### Record of Fermi velocity and net spin moment per atom for crystals of two elements

The table below lists the Fermi velocity and net spin moment per atom of 10 crystals of two elements, all calculated with LDA in GPAW. The crystal structures had been relaxed with r2SCAN before these calculations.

\begin{tabular}{lrr}
\hline
crystal & mean Fermi velocity (×10⁵ m/s) & net moment per atom (μB) \\
\hline
CoRu3 (Pmm2) & 3.6 & 0.00 \\
NbCo (WC type) & 3.0 & 0.30 \\
TaCo (WC type) & 2.6 & 0.31 \\
CoCu (NiAs type) & 3.1 & 0.75 \\
FePd3 (Cu3Au type) & 2.7 & 1.05 \\
CoNi (NiAs type) & 3.2 & 1.13 \\
FeNi3 (Cu3Au type) & 3.1 & 1.17 \\
Mn3Ge (Cu3Au type) & 1.3 & 1.63 \\
CrTe (NiAs type) & 3.5 & 1.92 \\
Fe3Pt (Cu3Au type) & 2.8 & 2.05 \\
\hline
\end{tabular}

No clear tendency linked the Fermi velocity to the net spin moment per atom among these crystals. Fe3Pt came out with the largest net spin moment per atom (2.05 μB), while CoRu3 had the smallest net spin moment per atom (0.00 μB). For the 5 crystals that contain cobalt, the mean net spin moment per atom came to 0.50 μB. For the remaining crystals it came to 1.56 μB.